## Maximum zone-centre phonon frequency without LO shift and volume per atom calculated for crystals that contain cadmium

The table below lists the maximum zone-centre phonon frequency without LO shift and volume per atom of 9 crystals that contain cadmium. All values were calculated with SevenNet-0 in SevenNet 0.13.0.

| crystal | structure | max. phonon at Γ, no LO shift (cm⁻¹) | volume per atom (Å³) |
|---|---|---|---|
| Zn3CdO4 | Imm2 | 552.0 | 12.972 |
| Mg3CdO4 | Pm-3m | 523.2 | 10.998 |
| LiMg2Cd3O8 | R3m | 509.6 | 13.157 |
| Zn5Cd3Se3S5 | Cm | 284.0 | 23.610 |
| Mg2Cd2TeSe3 | P3m1 | 283.0 | 30.146 |
| Cd2Pb8Te5S5 | Cm | 207.3 | 30.696 |
| CdPb3Te2S2 | Cmm2 | 202.7 | 30.521 |
| Cd2AsI | P3m1 | 195.9 | 36.322 |
| Sc4CdPb | P-6m2 | 194.0 | 23.626 |

It can be seen that volume per atom and maximum zone-centre phonon frequency without LO shift mostly run in opposite directions: the crystals with a larger volume per atom usually have a lower maximum zone-centre phonon frequency without LO shift. An exception to this tendency is formed by Cd2Pb8Te5S5 and Sc4CdPb. The volume per atom of Cd2Pb8Te5S5 is larger (30.696 Å³ against 23.626 Å³), yet its maximum zone-centre phonon frequency without LO shift (207.3 cm⁻¹) is higher than that of Sc4CdPb (194.0 cm⁻¹). Of all crystals in the table, Cd2AsI has the largest volume per atom, 36.322 Å³, while Mg3CdO4 has the smallest volume per atom, 10.998 Å³. When the mean volume per atom is taken separately, 12.376 Å³ is obtained for the 3 crystals that contain oxygen and 29.154 Å³ for the others. Calculations like these are not able to show that every one of these crystals can be made. A number of them exist only on paper.